# Defect formation energy, outward shift of the neighbours and maximum shift of a host atom computed for a set of point defects in crystals that contain lanthanum

The table lists the defect formation energy, outward shift of the neighbours and maximum shift of a host atom of 13 point defects in crystals that contain lanthanum, calculated with SevenNet-0 in SevenNet 0.13.0.

```
crystal     crystal structure                                                               defect  defect formation energy (eV)  mean outward shift of neighbours (Å)  max. shift of a host atom (Å)
LaYNb2O8                   C2                           Nb vacancy (site 2 of 2), cell of 23 atoms                        12.407                                −0.519                            2.0
LaLuO3                  P-3m1                                         Lu vacancy, cell of 29 atoms                        12.021                                 0.313                            0.6
LaYAl2O6                  R32                                  Al-on-La antisite, cell of 40 atoms                         4.644                                −0.514                            0.5
BaLaAl2Si2             P6/mmm                                         Al vacancy, cell of 35 atoms                         0.774                                −0.471                            0.5
La3LuO6                    Cm                            O vacancy (site 5 of 6), cell of 29 atoms                         6.275                                 0.050                            0.5
BaLaGaO4                 I4mm                                         Ga vacancy, cell of 34 atoms                         6.524                                 0.176                            0.4
KLaHf2O6                I-42m                                  La-on-Hf antisite, cell of 40 atoms                         3.893                                 0.188                            0.3
RbLaS2                   R-3m  S vacancy, −2% biaxial strain in the (0001) plane, cell of 27 atoms                         3.420                                 0.214                            0.2
LaPtSb           half-Heusler                                         Sb vacancy, cell of 23 atoms                         2.163                                 0.192                            0.2
LaCuTeO                P4/nmm                                          O vacancy, cell of 31 atoms                         5.457                                 0.173                            0.2
La2CuAgSb4              P-4m2                                         Cu vacancy, cell of 31 atoms                         0.336                                −0.008                            0.1
LaIn3              Cu3Au type                                  In-on-La antisite, cell of 32 atoms                         2.603                                −0.029                            0.0
La2C2IBr                    –                            Br-on-I antisite, sheet, cell of 24 atoms                        −0.640                                −0.015                            0.0
```

Averaged over the 7 crystals that contain oxygen, the maximum shift of a host atom was 0.6 Å. For the remaining crystals the mean was 0.2 Å. A higher defect formation energy generally went together with a larger maximum shift of a host atom. One exception was the O vacancy in LaCuTeO: its defect formation energy was higher than that of the Al vacancy in BaLaAl2Si2 (5.457 eV against 0.774 eV), yet its maximum shift of a host atom was smaller (0.2 Å against 0.5 Å). All defects were treated as neutral. Their energies referred to atoms exchanged with the pure elements.